Here you find 7 crystals that contain sulfur, each with its minimum direct gap, effective electron mass and effective hole mass. These numbers come from SCAN calculations run in VASP. The atomic positions and cell shapes were relaxed with r2SCAN+D3(BJ) first.

```
crystal,structure,minimum direct gap (eV),electron mass (mₑ),hole mass (mₑ)
Ga2In2Se3S,P3m1,0.97,0.1,0.34
Sn3Se4S2,P3m1,1.24,0.4,0.63
HfPt2S6,P-31m,1.50,1.1,0.70
MoSeS,P6_3mc,1.61,0.6,0.81
H3C3S,P2_1/c,1.69,2.9,0.87
WS2,R3m,1.94,0.6,0.66
GeS2,Ibam,2.32,0.6,1.85
```

On the whole, a larger effective hole mass tends to come with a larger effective electron mass. This does not hold for GeS2 and HfPt2S6. The effective hole mass of GeS2 is larger (1.85 mₑ against 0.70 mₑ), but its effective electron mass of 0.6 mₑ is smaller than the 1.1 mₑ of HfPt2S6. H3C3S has the largest effective electron mass of all entries (2.9 mₑ), while Ga2In2Se3S has the smallest (0.1 mₑ).